**Volume per atom and density in crystals of two elements**

I ran BLYP+D4 calculations in VASP for 9 crystals of two elements, and the table collects the resulting volume per atom and density. Unlike the other values, the mean atomic mass comes straight from the chemical formula.

| crystal | structure | volume per atom (Å³) | mean atomic mass (u) | density (g/cm³) |
|---|---|---|---|---|
| PbTe | rock salt | 37.1 | 167 | 7.489 |
| PbSe | rock salt | 31.7 | 143 | 7.488 |
| In2Au | antifluorite | 25.2 | 142 | 9.378 |
| PbS | rock salt | 28.8 | 120 | 6.907 |
| TaSe2 | CdI2 type | 22.2 | 113 | 8.431 |
| CaSe | zinc blende | 34.7 | 60 | 2.850 |
| SrO | rock salt | 17.6 | 52 | 4.902 |
| TiSi2 | Fddd | 14.0 | 35 | 4.104 |
| MgSi | P4/mmm | 17.3 | 26 | 2.509 |

- In2Au has the highest density here (9.378 g/cm³), while MgSi sits at the other end with 2.509 g/cm³.
- I see a general tendency for the mean atomic mass to be higher when the density is higher. It is a tendency, not a law.
- The rule does not hold for In2Au compared with PbTe. Its density is higher (9.378 g/cm³ versus 7.489 g/cm³), but its mean atomic mass is lower (142 u versus 167 u).
- The atoms of PbTe are heavier on average, yet it is less dense than In2Au. The reason is that they take up more room: 37.1 Å³ per atom against 25.2 Å³. Density is the mean atomic mass divided by the volume per atom, so the extra volume more than cancels the extra mass.
- Here only one element changes, going down a group, and the density climbs at each step: PbS 6.907 g/cm³, PbSe 7.488 g/cm³, PbTe 7.489 g/cm³.